# Data set of band gaps for crystals of space group Pnma that contain sulfur

The band gaps given here for 6 crystals of space group Pnma that contain sulfur were obtained by calculation, using PBE as implemented in GPAW. The crystal structures had been relaxed with PBEsol before these calculations were made. Unlike the other columns, the mean atomic mass was not calculated but taken from the formula of each crystal.

```
crystal  mean atomic mass (u)  band gap (eV)
BiSI                   122.65            1.8
Bi2S3                  102.83            1.3
SnS                     75.38            0.7
Sn2S3                   66.72            0.4
InS                     73.44            0.0
MnS2                    39.69            0.0
```

Looking at the mean atomic mass and the band gap side by side, the two tend to rise together. InS and Sn2S3 go against this tendency. The mean atomic mass of InS (73.44 u) is higher than that of Sn2S3 (66.72 u), yet its band gap (0.0 eV) is smaller than the band gap of Sn2S3 (0.4 eV).